The table lists minimum optical phonon frequency and longitudinal speed of sound for 8 crystals of space group Cm, calculated with SevenNet-l3i5 in SevenNet 0.13.0. The mean atomic mass is not a calculated result. It follows from the formula.

\begin{tabular}{lrrr}
\hline
crystal & min. optical phonon at Γ (cm⁻¹) & longitudinal speed of sound (km/s) & mean atomic mass (u) \\
\hline
MgCuO2 & 68 & 5.57 & 30 \\
Zn3CuO4 & 67 & 5.31 & 40 \\
LaTi2SbO6 & 53 & 4.99 & 45 \\
ZrSi5Ge6 & 60 & 4.82 & 56 \\
SnSiO3 & 51 & 4.24 & 39 \\
Zn2Cd2SeS3 & 44 & 4.19 & 66 \\
Cd2HgO3 & 31 & 3.68 & 79 \\
Pt3Te4Se2 & 29 & 2.01 & 139 \\
\hline
\end{tabular}

A higher longitudinal speed of sound mostly goes with a higher minimum optical phonon frequency. Not every pair follows the rule. The longitudinal speed of sound of LaTi2SbO6 is higher than that of ZrSi5Ge6, 4.99 km/s against 4.82 km/s, yet its minimum optical phonon frequency, 53 cm⁻¹, is lower than that of ZrSi5Ge6, 60 cm⁻¹. The 5 crystals that contain oxygen have a mean longitudinal speed of sound of 4.76 km/s, the rest 3.67 km/s.